This entry covers 13 crystals of space group P-4m2 that contain tellurium. Their lattice parameter a, band gap and minimum optical phonon frequency come from PBE calculations run in GPAW 26.7.0.

```
crystal      a (Å)  band gap (eV)  min. optical phonon at Γ (cm⁻¹)
AgInTe2     4.5916          0.000                               33
InCuTe2     4.4563          0.000                               46
Hg2TeSe     4.5745          0.000                               18
Pb2TeSe     5.0243          0.389                               14
Cd2TeSe     4.5241          0.422                               39
MgZn2HgTe4  4.4929          0.711                               28
ZnCdTe2     4.4994          0.761                               44
LiInTe2     4.5273          0.842                               45
Zn2TeS      4.1180          0.915                               68
MgCdTe2     4.6393          1.406                               45
MgZnTe2     4.4660          1.505                               54
Mg2TeS      4.3220          1.693                               89
Mg4Te3S     4.4758          2.105                               46
```

A higher minimum optical phonon frequency tends to come with a larger band gap in this table. InCuTe2 does not fit this tendency. Its minimum optical phonon frequency is higher than that of MgZn2HgTe4 (46 cm⁻¹ against 28 cm⁻¹), yet its band gap is smaller (0.000 eV against 0.711 eV). For the 5 crystals that contain magnesium, the mean band gap is 1.484 eV, while the other crystals average 0.416 eV.